The following table contains 7 crystals of four elements. For each, the elastic constant C13, maximum zone-centre phonon frequency without LO shift, elastic constant C44 and shear modulus were computed with MACE-MPA-0 in MACE.

| crystal | structure | C13 (GPa) | max. phonon at Γ, no LO shift (cm⁻¹) | C44 (GPa) | shear modulus (GPa) |
|---|---|---|---|---|---|
| Hf5NbC3N3 | P3m1 | 155.2 | 523.9 | 173.59 | 168 |
| Zn2FeRu3Si2 | I4mm | 134.8 | 319.0 | 92.18 | 79 |
| Co3WSi3Ge | R3 | 141.8 | 379.8 | 92.16 | 89 |
| TiV2Si2C5 | R3m | 149.4 | 712.8 | 72.73 | 76 |
| Ti2NbMoN4 | P4/mmm | 120.0 | 512.0 | 47.25 | 90 |
| CaMgZr2P4 | P4/mmm | 33.4 | 368.6 | 38.18 | 54 |
| Ga2CuAgO4 | P-6m2 | 74.8 | 659.6 | 26.17 | 53 |

No crystal in the table exceeds the elastic constant C44 of Hf5NbC3N3, which is 173.59 GPa, and none falls below that of Ga2CuAgO4, which is 26.17 GPa. In general, the elastic constant C13 is higher where the elastic constant C44 is higher, with some exceptions. Not every pair follows the trend, however. Zn2FeRu3Si2 has a higher elastic constant C44 than TiV2Si2C5, with 92.18 GPa compared with 72.73 GPa, but its elastic constant C13 of 134.8 GPa is lower than the 149.4 GPa of TiV2Si2C5.